Crystals of space group P6_222 and their calculated lattice parameter a and density

PET-MAD-S 1.6+D3(BJ) calculations with UPET 0.3.1 were performed for 8 crystals of space group P6_222, and the resulting lattice parameter a and density are given in the table. The mean atomic mass is not a calculated result but follows directly from the chemical formula.

```
crystal,a (Å),density (g/cm³),mean atomic mass (u)
GeO2,5.368,3.6,34.88
SiO2,5.053,2.4,20.03
WSi2,4.545,10.2,80.00
CdTe,4.502,6.5,120.00
ZnTe,4.261,6.3,96.49
CO2,4.241,3.0,14.67
ZnSe,3.938,5.9,72.18
ZnS,3.730,4.6,48.72
```

The densities are not ordered in any evident manner by the lattice parameters a. Averaged over the 3 crystals that contain zinc, the lattice parameter a amounts to 3.976 Å. The average over the rest of the table is 4.742 Å. The largest lattice parameter a is found for GeO2 (5.368 Å), the smallest for ZnS (3.730 Å). For the series ZnS 3.730 Å, ZnSe 3.938 Å, ZnTe 4.261 Å, obtained by moving one element down its group, each step is accompanied by an increase in lattice parameter a.